Here we compare minimum direct gaps for 15 crystals that contain silicon. The values come from calculations with SCAN, run in GPAW. The structures were relaxed beforehand with PBE, a different method. Mean atomic mass needs no calculation. The formula alone gives it.

| crystal | mean atomic mass (u) | minimum direct gap (eV) |
|---|---|---|
| Si3Ge (R3m) | 39.22 | 1.38 |
| HfSi2O6 (C2) | 36.74 | 5.77 |
| SiGeO4 (P6_3) | 27.45 | 4.92 |
| ZrHf2SiO8 (P-4m2) | 50.36 | 2.26 |
| Si3Ge (P3m1) | 39.22 | 0.95 |
| SiO2 (Fd-3m) | 20.03 | 5.97 |
| SiGeO4 (P6_3mc) | 27.45 | 4.75 |
| SiO2 (rutile) | 20.03 | 5.96 |
| SiO2 (fluorite) | 20.03 | 2.56 |
| Si6GeC5 (P31m) | 25.10 | 1.86 |
| ZnSiN2 (R-3m) | 30.37 | 3.19 |
| Si7Ge5 (P3m1) | 46.65 | 0.61 |
| SnSiO4 (F-43m) | 35.13 | 3.48 |
| SiGe (P-3m1) | 50.36 | 0.22 |
| SiO2 (P3_121) | 20.03 | 6.59 |

There is a tendency here. Crystals with a larger minimum direct gap mostly show a lower mean atomic mass. One exception is HfSi2O6 compared with SiO2 (fluorite). The minimum direct gap of HfSi2O6 is larger (5.77 eV against 2.56 eV). Its mean atomic mass, 36.74 u, is still higher than the 20.03 u of SiO2 (fluorite). A mean minimum direct gap of 4.70 eV holds for the 9 crystals that contain oxygen. The remaining crystals average 1.37 eV. Of all the crystals here, SiO2 (P3_121) has the largest minimum direct gap. Its value is 6.59 eV. The smallest minimum direct gap is that of SiGe, 0.22 eV.